### Calculated elastic constant C13 and volume per atom of crystals of space group P-6m2

The table lists the elastic constant C13 and volume per atom of 13 crystals of space group P-6m2. All values were calculated with SevenNet-l3i5 in SevenNet.

| crystal | C13 (GPa) | volume per atom (Å³) |
|---|---|---|
| Na2TaZnO4 | 29.4 | 14.4 |
| MgScInC | 31.5 | 18.9 |
| Li2Zn2AgAu | 34.9 | 16.2 |
| Mg3CuS4 | 41.0 | 20.3 |
| La3ScGe3 | 44.3 | 28.2 |
| Sc2AlSb3 | 53.4 | 25.8 |
| Zr6BiSb | 81.8 | 22.8 |
| Co3Cu5 | 87.9 | 12.4 |
| Co12PdIr3 | 118.8 | 12.2 |
| Ta2Nb3N5 | 152.5 | 11.0 |
| HfTiN2 | 153.7 | 10.6 |
| TaVCo6 | 184.9 | 11.5 |
| TaCo6W | 212.4 | 11.8 |

There is a tendency for the elastic constant C13 to decrease as the volume per atom increases. Compare Sc2AlSb3 and Na2TaZnO4. The volume per atom is 25.8 Å³ for Sc2AlSb3 and 14.4 Å³ for Na2TaZnO4. The elastic constant C13 of Sc2AlSb3, 53.4 GPa, is nevertheless higher than that of Na2TaZnO4, 29.4 GPa. A second deviation occurs for La3ScGe3 and MgScInC. Although the volume per atom of La3ScGe3 is larger (28.2 Å³ against 18.9 Å³), its elastic constant C13 is higher (44.3 GPa against 31.5 GPa).